For 8 crystals that contain iron, the table gives the volume per atom, formation energy and net spin moment per atom as calculated with PBE in VASP. The mean atomic mass follows from the formula and is not a calculated result. As PBE usually overestimates volumes slightly, the calculated densities tend to be slightly too low.

```
crystal,volume per atom (Å³),mean atomic mass (u),formation energy (eV/atom),net moment per atom (μB)
TaFeO4 (I-4m2),12.62,50.13,-2.18,0.000
InFe3O6 (R3),10.91,37.83,-1.29,0.500
LaFeReSi2 (Imma),17.36,87.43,-0.47,0.043
V6Fe11B5 (C2/m),10.31,44.27,-0.23,0.485
Fe4Ni8As5 (C2/m),12.45,62.80,-0.14,0.000
In13Fe6Pd7 (R-3),17.89,98.95,-0.07,0.517
Mn2FeSn (Ama2),13.78,71.11,0.09,1.368
NaFe6Ag4 (Fddd),17.28,71.78,0.50,1.477
```

In general, the formation energy is higher for crystals whose net spin moment per atom is larger. Compared with Fe4Ni8As5, InFe3O6 has the larger net spin moment per atom (0.500 μB against 0.000 μB), yet its formation energy is lower, at −1.29 eV/atom against −0.14 eV/atom.